### Crystals of space group C2/m: volume per atom, bulk modulus, minimum optical phonon frequency and Debye temperature

For 8 crystals of space group C2/m, the volume per atom, bulk modulus, minimum optical phonon frequency and Debye temperature were calculated with PET-OMat-S, using UPET, and are listed in the table.

| crystal | volume per atom (Å³) | bulk modulus (GPa) | min. optical phonon at Γ (cm⁻¹) | elastic Debye temperature (K) |
|---|---|---|---|---|
| Al3Cu3Ru4 | 13.2 | 179.8 | 39.95 | 401.94 |
| CoAgAu2 | 16.4 | 119.4 | 70.28 | 177.20 |
| Hf2Ti5N7 | 10.3 | 255.3 | 117.94 | 640.16 |
| Zr2HfMoN4 | 11.5 | 254.0 | −44.94 | 521.95 |
| MnFe6 | 11.3 | 150.7 | 164.99 | 466.34 |
| YS2 | 23.1 | 69.0 | 83.93 | 328.04 |
| HfNb4N5 | 11.2 | 269.1 | 88.14 | 531.66 |
| FeCo2Pd2 | 13.0 | 163.5 | 111.47 | 341.64 |

The highest bulk modulus in the table belongs to HfNb4N5, at 269.1 GPa, and the lowest to YS2, at 69.0 GPa. In most cases, a crystal whose bulk modulus is higher also has a higher Debye temperature. For Al3Cu3Ru4 and MnFe6, the relation is reversed. The bulk modulus of Al3Cu3Ru4 is higher (179.8 GPa against 150.7 GPa), but its Debye temperature is lower (401.94 K against 466.34 K). Taking only the 3 crystals that contain nitrogen, the bulk modulus averages 259.5 GPa. The remaining crystals average 136.5 GPa. When reading the phonon frequencies in this table, treat a negative value as an imaginary frequency. It indicates that this form of the structure is not stable.